The table below lists the mean nearest-neighbour distance and lattice parameter b of 9 crystals of space group P2/c that contain oxygen, as calculated with PET-OMat-S+D3(BJ) in UPET 0.3.1.

```
crystal  mean nearest-neighbour distance (Å)  b (Å)
ZrHfO4                                  2.06   5.67
Hg2SO4                                  1.70   4.52
LuTaO4                                  1.97   5.40
ZnWO4                                   1.91   5.76
LaTaO4                                  2.01   5.71
YNbO4                                   1.99   5.45
MgWO4                                   1.91   5.70
YTaO4                                   1.98   5.48
ZrTiO4                                  1.96   5.52
```

ZrHfO4 shows the largest mean nearest-neighbour distance in the table (2.06 Å), while the smallest belongs to Hg2SO4 (1.70 Å). Sorting the crystals by lattice parameter b gives no recognizable order in the mean nearest-neighbour distance.